Gap between filled and empty levels and maximum atomic spin moment, computed for point defects in crystals that contain oxygen

Here are 8 point defects in crystals that contain oxygen, and for each one we've got the gap between filled and empty levels and maximum atomic spin moment, computed with HSE06+D3(BJ)-ATM using the unnamed plane-wave code. The atomic positions and cells were relaxed with PBE first.

| crystal | crystal structure | defect | gap between filled and empty levels (eV) | max. spin moment of an atom (μB) |
|---|---|---|---|---|
| Y2Si2O7 | C2/m | Si vacancy, cell of 32 atoms | 2.8 | 0.9 |
| GeO2 | C2/m | V-doped, cell of 36 atoms | 2.8 | 0.7 |
| Ba2SrZr2SnO9 | Cmmm | N-doped, cell of 30 atoms | 2.3 | 0.7 |
| Mg2As2O7 | C2/m | Si-doped, cell of 33 atoms | 1.7 | 0.4 |
| Li2TaNbO6 | R3 | H interstitial, cell of 41 atoms | 1.7 | 0.3 |
| HfSiO4 | I4_1/amd | Si vacancy, cell of 35 atoms | 1.2 | 0.8 |
| NaTi2BiO6 | C2/m | F-doped, cell of 30 atoms | 1.2 | 0.1 |
| Ca4BiPO | I4mm | P interstitial, cell of 36 atoms | 0.1 | 0.1 |

In most cases, a crystal with a larger maximum atomic spin moment also has a larger gap between filled and empty levels. One exception is the Si vacancy in HfSiO4 against Si-doped Mg2As2O7: the Si vacancy in HfSiO4 has the larger maximum atomic spin moment (0.8 μB versus 0.4 μB), but its gap between filled and empty levels is smaller, 1.2 eV versus 1.7 eV.